### Band gap and elastic constant C13 for a set of crystals that contain arsenic

Each row gives one of 6 crystals that contain arsenic. The columns hold the band gap and elastic constant C13, as calculated with RPBE in GPAW 26.7.0.

```
crystal,structure,band gap (eV),C13 (GPa)
Al2InAs3,P3m1,0.626,27.84
Al2SbAs,P-4m2,0.751,37.93
GaAlAs2,P-4m2,0.794,41.96
Al2GaAs3,P3m1,0.901,28.54
Al2AsP,R3m,1.533,34.27
Al3As2P,P3m1,1.541,32.89
```

These data show no clear trend of elastic constant C13 with band gap. GaAlAs2 has the highest elastic constant C13 in the table, at 41.96 GPa. Al2InAs3 has the lowest, at 27.84 GPa.